The band gaps of crystals of space group P2_1

Here are the band gaps I calculated for 8 crystals of space group P2_1, using TPSS as implemented in VASP 6.6.1. I should add that the structures used here had already been relaxed with PBE. The mean atomic mass follows from the formula of each crystal and is not one of the calculated results.

```
crystal   mean atomic mass (u)  band gap (eV)
Co2SiGe                  54.65            0.0
HfWO4                    71.05            0.0
SnSiO4                   35.13            3.0
ZnTl2I4                 140.25            3.1
ZnTl2Br4                113.39            3.7
SiGeO4                   27.45            4.1
ZnTl2Cl4                 87.99            4.2
HfSiO4                   45.10            5.1
```

Take ZnTl2Cl4 4.2 eV, ZnTl2Br4 3.7 eV, ZnTl2I4 3.1 eV, where one element moves down its group and the rest stay the same. The band gap goes down at every step. The mean atomic mass and the band gap do not seem to be connected in any obvious way here.